The following table lists 9 crystals that contain tin together with their formation energies, values that were obtained from PBEsol calculations carried out in GPAW. Unlike the other columns, the mean atomic mass is not calculated but simply follows from the formula of each crystal.

| crystal | formation energy (eV/atom) | mean atomic mass (u) |
|---|---|---|
| BaCaHfSnO6 (I-4) | -2.8349 | 57.06 |
| Cd2Ag4GeSnS8 (Pm) | -0.3549 | 69.01 |
| SiGe9Sn2 (Cm) | 0.0526 | 76.60 |
| Ge2SnTeSe2 (P-3m1) | -0.2557 | 91.59 |
| Rb2SnI3Br3 (Fmm2) | -1.2233 | 101.12 |
| CaSn3Te4 (Pm-3m) | -0.6101 | 113.33 |
| GeSnSb2Te5 (Cm) | -0.1019 | 119.21 |
| CaLaSn5Pb (Pmm2) | -0.5278 | 122.47 |
| SnPb3Se4 (R3m) | -0.4992 | 132.02 |

The mean atomic mass offers little guidance as to the formation energy here, since the two show no clear connection across the table. The 4 crystals that contain germanium have a mean formation energy of -0.1650 eV/atom, while the remaining ones have a mean of -1.1391 eV/atom. The highest formation energy in the table is found for SiGe9Sn2, namely 0.0526 eV/atom, and the lowest for BaCaHfSnO6, namely -2.8349 eV/atom.